Table of maximum shift of a host atom and gap between filled and empty levels for selenium vacancies

For 9 selenium vacancies, the table gives the maximum shift of a host atom and gap between filled and empty levels as calculated with LDA in SIESTA.

```
crystal,crystal structure,defect,max. shift of a host atom (Å),gap between filled and empty levels (eV)
Mo2SeS3,P3m1,"Se vacancy, cell of 23 atoms",0.06,0.1
MoSe2,P6_3/mmc,"Se vacancy, cell of 23 atoms",0.06,0.2
MoSeS,P-6m2,"Se vacancy, cell of 23 atoms",0.07,0.3
Mo2TeSeS2,P3m1,"Se vacancy, cell of 23 atoms",0.10,0.0
In4Se3S,P3m1,"Se vacancy (site 3 of 3), cell of 31 atoms",0.29,0.4
MgSe,rock salt,"Se vacancy, cell of 31 atoms",0.32,0.8
HfSe2,CdI2 type,"Se vacancy, +1.5% biaxial strain in the (0001) plane, cell of 26 atoms",0.34,0.0
Hg2SeS,P3m1,"Se vacancy, −0.75% biaxial strain in the (0001) plane, cell of 35 atoms",0.69,0.0
ZnSe,wurtzite,"Se vacancy, +2% biaxial strain in the (0001) plane, cell of 35 atoms",0.91,1.5
```

In this table, gap between filled and empty levels and maximum shift of a host atom show no clear relation. A mean gap between filled and empty levels of 0.2 eV holds for the 5 crystals that contain sulfur, against 0.6 eV for the remaining ones.